**Table of change in volume per atom and maximum gap near the Fermi level for point defects in crystals that contain nitrogen**

Calculated change in volume per atom and maximum gap near the Fermi level are given here for 16 point defects in crystals that contain nitrogen. The method is PBEsol, and the program is the unnamed code.

| crystal | crystal structure | defect | change in volume (%) | max. gap near the Fermi level (eV) |
|---|---|---|---|---|
| SiGe5N8 | I-4 | S-doped, cell of 28 atoms | 4.838 | 1.21 |
| SiGe3Sn2N8 | Cm | Sb-doped, cell of 28 atoms | 3.707 | 0.71 |
| SiGe4SnN8 | I-4 | In-doped, cell of 28 atoms | 2.932 | 1.22 |
| BN | wurtzite | Ni-doped, cell of 72 atoms | 1.996 | 3.21 |
| Zn2PN3 | Cmc2_1 | Ge-doped, cell of 36 atoms | 1.830 | 2.50 |
| MgGa2SiN4 | I-42m | In-doped, cell of 40 atoms | 1.634 | 2.55 |
| Hf3N2O3 | Cmcm | Y-doped, cell of 32 atoms | 1.570 | 3.30 |
| CuPN2 | I-42d | Co-doped, cell of 32 atoms | 1.302 | 1.49 |
| Zn2GaNO2 | Cmc2_1 | Ge-doped, cell of 36 atoms | 0.750 | 1.00 |
| InAlN2 | Cm | O-doped, cell of 36 atoms | 0.632 | 0.89 |
| Sc4Al2GaInN8 | P2/m | Si-doped, cell of 32 atoms | 0.544 | 0.45 |
| AlN | wurtzite | Ga-doped, +2.4% biaxial strain in the (0001) plane, cell of 72 atoms | 0.205 | 3.55 |
| Ba2ZnAsN | P2_1/m | Cu-doped, cell of 40 atoms | -0.316 | 0.41 |
| YScGaN3 | P3m1 | 16.7% Ge | -0.433 | 0.55 |
| ScInN2 | R-3m | Mg-doped, +1.6% biaxial strain in the (0001) plane, cell of 28 atoms | -0.596 | 1.93 |
| SiC2N4 | Pn-3m | 12.5% Sn | -1.978 | 3.22 |

The change in volume per atom does not follow the maximum gap near the Fermi level in any clear way here. For Ni-doped BN the maximum gap near the Fermi level is 3.21 eV, close to the 3.22 eV of SiC2N4 with 12.5% Sn. The change in volume per atom of Ni-doped BN, 1.996 %, differs clearly from the -1.978 % of SiC2N4 with 12.5% Sn. At 3.55 eV, Ga-doped AlN has the largest maximum gap near the Fermi level in the table. At the other end stands Cu-doped Ba2ZnAsN, with 0.41 eV.